We collect here the change in volume per atom and distance to the site's neighbours of 10 point defects in crystals that contain indium. PBE+D3(BJ) calculations in GPAW 26.7.0 provide every value.

```
crystal,crystal structure,defect,change in volume (%),mean distance to neighbours (Å)
In4Se3S,P3m1,16.7% Bi,1.58,2.99
In2SeS,P-6m2,25% Sb,0.81,2.91
VInP2I2,P-6m2,"Te-doped, cell of 24 atoms",-0.32,2.90
GaInSe2,P-6m2,"Hg-doped, cell of 32 atoms",-1.30,2.70
In4Te2SeS,P3m1,"As-doped, cell of 32 atoms",-1.03,2.63
Ga3InTe2Se2,P3m1,16.7% Si,-0.66,2.61
Ga2In2TeSe3,P3m1,"S-doped, cell of 32 atoms",-0.66,2.54
In4TeSe2S,P3m1,"Zn-doped, cell of 32 atoms",-1.87,2.53
Ga2In2SeS3,P3m1,"Zn-doped, +1.5% biaxial strain in the (0001) plane, cell of 32 atoms",-2.37,2.48
Ga3InSe2S2,P3m1,"Fe-doped, cell of 32 atoms",-0.96,2.45
```

At the top of the range in change in volume per atom stands In4Se3S with 16.7% Bi with 1.58 %. At the bottom stands Zn-doped Ga2In2SeS3 with -2.37 %. On the whole, the change in volume per atom grows with the distance to the site's neighbours: where the distance to the site's neighbours is larger, the change in volume per atom is mostly larger too. Compare Hg-doped GaInSe2 with S-doped Ga2In2TeSe3: the distance to the site's neighbours of Hg-doped GaInSe2, 2.70 Å, exceeds that of S-doped Ga2In2TeSe3, 2.54 Å, yet the change in volume per atom of Hg-doped GaInSe2, -1.30 %, is smaller than the -0.66 % of S-doped Ga2In2TeSe3. Averaged over the 5 crystals that contain gallium, the change in volume per atom comes to -1.19 %, compared with -0.17 % for the rest.